## Computed values for crystals of space group I-42d that contain sulfur: minimum direct gaps

I calculated the minimum direct gaps of 6 crystals of space group I-42d that contain sulfur with SCAN, using VASP, and put the results in the table below. The crystal structures come from a prior r2SCAN relaxation. The average atomic mass is fixed by the formula, so it doesn't depend on the calculations.

```
crystal,minimum direct gap (eV),mean atomic mass (u)
CuInS2,0.3,61
InAgS2,0.7,72
AgGaS2,1.5,60
AlAgS2,2.5,50
NaInS2,2.5,50
LiInS2,2.7,46
```

As a rough trend, the entries with a larger minimum direct gap have a lower mean atomic mass. One case that doesn't fit is InAgS2 compared with CuInS2. The minimum direct gap of InAgS2 is 0.7 eV and that of CuInS2 is 0.3 eV, but the mean atomic mass of InAgS2 (72 u) is higher than the 61 u of CuInS2. LiInS2 has the largest minimum direct gap in the table at 2.7 eV, and CuInS2 has the smallest minimum direct gap at 0.3 eV.